**Computed elastic constant C13 and lattice parameter a for crystals of space group P-4m2 that contain carbon**

For 10 crystals of space group P-4m2 that contain carbon, the table gives the elastic constant C13 and lattice parameter a. These are calculated values, obtained with PET-OMAD-S in UPET 0.3.1. The mean atomic mass is included for reference and follows from the formula, not from any calculation.

| crystal | C13 (GPa) | a (Å) | mean atomic mass (u) |
|---|---|---|---|
| GePb2C | 48 | 3.992 | 124.76 |
| LuMgAlC2 | 25 | 3.645 | 50.06 |
| SnPbC2 | 85 | 3.639 | 87.48 |
| TaNbC2 | 188 | 3.393 | 74.47 |
| NbSiC2 | 162 | 3.206 | 36.25 |
| Si3C | 99 | 3.397 | 24.07 |
| MoSiC2 | 195 | 3.079 | 37.01 |
| ScZnInC2 | 37 | 3.777 | 49.84 |
| SiGe2C | 83 | 3.546 | 46.34 |
| SiC3 | 132 | 2.774 | 16.03 |

- The elastic constant C13 is highest for MoSiC2, with 195 GPa, and lowest for LuMgAlC2, with 25 GPa.
- As a rule, the lattice parameter a is smaller where the elastic constant C13 is higher, with some exceptions.
- One exception is GePb2C, with an elastic constant C13 of 48 GPa and a lattice parameter a of 3.992 Å, compared with LuMgAlC2, with an elastic constant C13 of 25 GPa and a lattice parameter a of 3.645 Å. Its elastic constant C13 is higher, but its lattice parameter a is larger.
- Averaged over the 5 crystals that contain silicon, the elastic constant C13 is 134 GPa. For the rest of the table it is 77 GPa.